### Calculated substitution energy, change in volume per atom and density of states near the Fermi level of point defects in crystals that contain copper

This entry collects substitution energy, change in volume per atom and density of states near the Fermi level for 12 point defects in crystals that contain copper. The values come from PBEsol calculations carried out in the unnamed code.

\begin{tabular}{lrrrrr}
\hline
crystal & crystal structure & defect & substitution energy (eV) & change in volume (\%) & DOS within 0.4 eV of the Fermi level (states/eV per atom) \\
\hline
SrCuO2 & P4/mmm & Ga-doped, cell of 32 atoms & -1.9 & 0.758 & 0.16 \\
ZrTiCu2 & Cm & Co-doped, cell of 24 atoms & -0.5 & -0.471 & 1.04 \\
Ti2Cu & I4/mmm & Co-doped, cell of 27 atoms & -0.4 & -0.881 & 0.74 \\
Ti2CuAg & P4mm & Zr-doped, cell of 32 atoms & 0.2 & 1.310 & 0.61 \\
Al2CuRu & P4/mmm & Ga-doped, cell of 32 atoms & 0.6 & 0.058 & 0.30 \\
ZnCu7 & P2/m & Cd-doped, cell of 32 atoms & 0.7 & 2.337 & 0.30 \\
Cu3AsS4 & Pmn2\_1 & Pb-doped, cell of 32 atoms & 0.9 & 4.799 & 0.25 \\
Cu3Sn & P6\_3/mmc & Bi-doped, cell of 24 atoms & 0.9 & 2.114 & 0.26 \\
TiAlCu2 & Heusler & V-doped, cell of 32 atoms & 1.2 & -0.524 & 0.52 \\
AlCu & C2/m & Pb-doped, cell of 30 atoms & 1.6 & 2.917 & 0.23 \\
SrCuAs & P6\_3/mmc & Pb-doped, cell of 24 atoms & 1.7 & 4.862 & 0.26 \\
MgCu3Se2S2 & P3m1 & Ag-doped, cell of 32 atoms & 2.9 & -0.255 & 0.63 \\
\hline
\end{tabular}

Where the density of states near the Fermi level is higher, the change in volume per atom is usually smaller, although the relation is not strict. Pb-doped SrCuAs and Ga-doped SrCuO2 run against this trend. The density of states near the Fermi level of Pb-doped SrCuAs is higher (0.26 states/eV per atom versus 0.16 states/eV per atom), while its change in volume per atom is larger (4.862 % versus 0.758 %).

Another exception is Zr-doped Ti2CuAg, whose density of states near the Fermi level of 0.61 states/eV per atom is higher than the 0.30 states/eV per atom of Ga-doped Al2CuRu, while its change in volume per atom of 1.310 % is nonetheless larger than that of Ga-doped Al2CuRu, which is 0.058 %. Splitting the table, the 4 crystals that contain titanium give a mean change in volume per atom of -0.141 %, while the others give 2.199 %. Defect energies are given for neutral defects, with atoms exchanged with the pure elements.